We calculated the c-axis product of resistivity and mean free path and mean nearest-neighbour distance of 7 crystals of space group I4/mmm with PBEsol, using VASP 6.6.1. The results are listed below.

```
crystal   c-axis product of resistivity and mean free path (×10⁻¹⁶ Ω m²)  mean nearest-neighbour distance (Å)
LaCu2Si2                                                          14.418                                2.553
Ag3Au                                                              8.952                                2.866
SrCu2As2                                                          16.198                                2.608
ZrHf2C3                                                           32.118                                2.300
LaRu2Ge2                                                           9.485                                2.604
LiTi2                                                             14.321                                2.729
InPd3                                                              9.078                                2.772
```

The mean nearest-neighbour distance and the c-axis product of resistivity and mean free path tend to move in opposite directions: a larger mean nearest-neighbour distance usually comes with a smaller c-axis product of resistivity and mean free path. The tendency does not hold for SrCu2As2 and LaCu2Si2. Although SrCu2As2 has a larger mean nearest-neighbour distance (2.608 Å against 2.553 Å), its c-axis product of resistivity and mean free path of 16.198 ×10⁻¹⁶ Ω m² is larger than the 14.418 ×10⁻¹⁶ Ω m² of LaCu2Si2. The mean nearest-neighbour distance ranges from 2.300 Å for ZrHf2C3 to 2.866 Å for Ag3Au.